I used VASP with PBE to calculate the band gap and volume per atom of 7 crystals of space group Fm-3m that contain bromine. The table collects the results.

| crystal | band gap (eV) | volume per atom (Å³) |
|---|---|---|
| Cs2TlAsBr6 | 1.3 | 39.58 |
| K2WBr6 | 0.0 | 32.70 |
| Cs2SeBr6 | 1.9 | 38.34 |
| Cs2AlCuBr6 | 0.0 | 30.42 |
| K2SeBr6 | 1.7 | 33.93 |
| Li6Br3N | 2.2 | 18.27 |
| Rb2CaZnBr6 | 2.6 | 33.60 |

The volume per atom and the band gap do not appear to be related in any clear way here. In this table the largest volume per atom belongs to Cs2TlAsBr6, with 39.58 Å³, and the smallest volume per atom to Li6Br3N, with 18.27 Å³. Averaged over the 3 crystals that contain caesium, the volume per atom is 36.11 Å³. For the rest it is 29.62 Å³.